We calculated the minimum direct gaps of 10 crystals of space group R-3m. The method was LDA, and the program was Elk. The results fill the table below. The structures themselves were not relaxed here. That was done before, with PBE. One column needs no calculation. The mean atomic mass comes straight from the formula.

```
crystal,minimum direct gap (eV),mean atomic mass (u)
NaLaO2,4.05,48
Cs2BrCl,4.03,95
Cs2IBr,3.50,118
KLaTe2,2.08,108
CsAgF2,1.77,70
GaP,0.97,50
LiCoO2,0.86,24
Ag2BrCl,0.46,83
CsCuF2,0.35,59
CsAuF2,0.27,92
```

The minimum direct gap ranges from 0.27 eV for CsAuF2 up to 4.05 eV for NaLaO2. The mean atomic mass and the minimum direct gap show no clear link in this table.